This exercise uses calculated data for 8 crystals that contain tin. The table gives maximum zone-centre phonon frequency without LO shift and effective electron mass, obtained with PBE in Quantum ESPRESSO.

```json
[
  {"crystal": "SnSiO4 (Cmmm)", "max. phonon at Γ, no LO shift (cm⁻¹)": 805.2, "electron mass (mₑ)": 0.257},
  {"crystal": "HfSnO4 (Cmmm)", "max. phonon at Γ, no LO shift (cm⁻¹)": 733.8, "electron mass (mₑ)": 0.325},
  {"crystal": "ZrSnO4 (Cmmm)", "max. phonon at Γ, no LO shift (cm⁻¹)": 720.6, "electron mass (mₑ)": 0.356},
  {"crystal": "SnO2 (P4_2/nmc)", "max. phonon at Γ, no LO shift (cm⁻¹)": 685.4, "electron mass (mₑ)": 0.140},
  {"crystal": "GeSnO3 (Amm2)", "max. phonon at Γ, no LO shift (cm⁻¹)": 662.4, "electron mass (mₑ)": 0.361},
  {"crystal": "CaSnF6 (R-3)", "max. phonon at Γ, no LO shift (cm⁻¹)": 585.8, "electron mass (mₑ)": 0.782},
  {"crystal": "ZnSnCl6 (R-3)", "max. phonon at Γ, no LO shift (cm⁻¹)": 288.2, "electron mass (mₑ)": 0.529},
  {"crystal": "ZrPtSn (half-Heusler)", "max. phonon at Γ, no LO shift (cm⁻¹)": 181.3, "electron mass (mₑ)": 0.847}
]
```

There is a general trend between the maximum zone-centre phonon frequency without LO shift and the effective electron mass. It is not strict, but a higher maximum zone-centre phonon frequency without LO shift mostly means a smaller effective electron mass. An exception to the trend: HfSnO4 has a higher maximum zone-centre phonon frequency without LO shift than SnO2 (733.8 cm⁻¹ against 685.4 cm⁻¹), but a larger effective electron mass (0.325 mₑ against 0.140 mₑ). We now average the maximum zone-centre phonon frequency without LO shift over two groups. For the 5 crystals that contain oxygen, the mean is 721.5 cm⁻¹. For all others it is 351.8 cm⁻¹.